# Band gap and ionisation energy for a set of films that contain aluminium

The table lists 11 films that contain aluminium with their band gap and ionisation energy, all calculated with vdW-DF in SIESTA 5.4.2. Before these calculations, the structures had been relaxed with PBEsol.

| crystal | crystal structure | film | band gap (eV) | ionisation energy (eV) |
|---|---|---|---|---|
| Sc2AlN3(10-10) | P-3m1 | 8.0 Å | 0.819 | 3.75 |
| ScAlGaN3(110) | I4mm | 8.6 Å | 1.659 | 4.11 |
| AlGaSbP(11-20) | – | 8 Å, Sb at the surface | 0.259 | 4.13 |
| Al2CdSnSb4(010) | Cm | 9.0 Å | 0.401 | 4.65 |
| AlGa3SbAs3(010) | Cm | 4.1 Å | 1.634 | 5.10 |
| AlGaSe3(010) | Cm | 5.7 Å | 0.986 | 5.27 |
| GaAlN2(11-20) | P3m1 | 4.7 Å | 1.695 | 5.49 |
| Al3GaS6(010) | Cm | 7.2 Å | 1.541 | 5.83 |
| MgAlGaO4(11-20) | R3m | 7.9 Å | 2.583 | 5.85 |
| AlInO3(11-20) | R3c | 10.3 Å | 1.947 | 6.70 |
| AlGaO3(11-20) | R3c | 4.9 Å | 2.074 | 6.91 |

- As a tendency, the crystals with the larger band gaps are also those with the higher ionisation energies, with some exceptions.
- Compare ScAlGaN3(110) and AlGaSe3(010): the band gap is 1.659 eV for ScAlGaN3(110) and 0.986 eV for AlGaSe3(010), while the ionisation energy is 4.11 eV and 5.27 eV. So here the larger band gap goes with the lower ionisation energy.
- The 3 crystals that contain oxygen have a mean band gap of 2.201 eV, the others one of 1.124 eV.
- The band gap is largest for MgAlGaO4(11-20) (2.583 eV) and smallest for AlGaSbP(11-20) (0.259 eV).